Each row is one of 11 bromine-doped crystals, and the columns give its maximum gap near the Fermi level and distance to the site's neighbours as calculated with rVV10 using the unnamed plane-wave code.

| crystal | crystal structure | defect | max. gap near the Fermi level (eV) | mean distance to neighbours (Å) |
|---|---|---|---|---|
| TlI | Cmcm | Br-doped, cell of 24 atoms | 1.9 | 3.5097 |
| Pt2Sn3S10 | C2/m | Br-doped, cell of 45 atoms | 0.8 | 2.9013 |
| ScGe2SbTe5 | P3m1 | Br-doped, cell of 36 atoms | 0.6 | 2.8771 |
| ZrS3 | P2_1/m | Br-doped, +2% biaxial strain in the (001) plane, cell of 32 atoms | 0.2 | 2.7192 |
| SnS | Pnma | Br-doped, +2.4% biaxial strain in the (100) plane, cell of 32 atoms | 1.0 | 3.0797 |
| HgO | Pnma | Br-doped, cell of 32 atoms | 0.8 | 2.7356 |
| As2S3 | P2_1/c | Br-doped, cell of 40 atoms | 1.1 | 2.8206 |
| SiS2 | CdI2 type | Br-doped, cell of 54 atoms | 1.2 | 2.6839 |
| GeAs2Te4 | R-3m | Br-doped, cell of 28 atoms | 0.3 | 3.1324 |
| ZrI2Cl2 | P2/c | Br-doped, cell of 30 atoms | 2.0 | 2.7602 |
| GeSe | Pnma | Br-doped, cell of 32 atoms | 0.6 | 2.9416 |

Compare the distance to the site's neighbours and maximum gap near the Fermi level columns: no clear pattern links them.